The table holds calculated volume per atom and lattice parameter b for 8 crystals of space group Pna2_1. The method was PET-MAD-S 1.6+D3(BJ), and the program was UPET 0.3.1.

```
crystal  volume per atom (Å³)  b (Å)
MgSiN2                   10.5   6.43
ZnSiN2                   10.2   6.24
ZnGeN2                   11.2   6.40
ScAlN2                   12.0   6.74
InAgS2                   24.2   8.25
ScInN2                   14.8   7.11
InAlN2                   12.6   6.63
ZnSnN2                   13.3   6.71
```

InAgS2 has the largest volume per atom in the table, 24.2 Å³. The smallest volume per atom belongs to ZnSiN2, with 10.2 Å³. As a rule, the volume per atom is larger in the crystals whose lattice parameter b is larger. The rule is not strict.

Compare MgSiN2 and ZnGeN2. The lattice parameter b is larger for MgSiN2, 6.43 Å against 6.40 Å. Still, the volume per atom of MgSiN2 is smaller, 10.5 Å³ against 11.2 Å³. 3 crystals in the table contain indium. Their mean volume per atom is 17.2 Å³. The other crystals have a mean volume per atom of 11.4 Å³. Going down the group in ZnSiN2 10.2 Å³, ZnGeN2 11.2 Å³, ZnSnN2 13.3 Å³, the volume per atom rises step by step.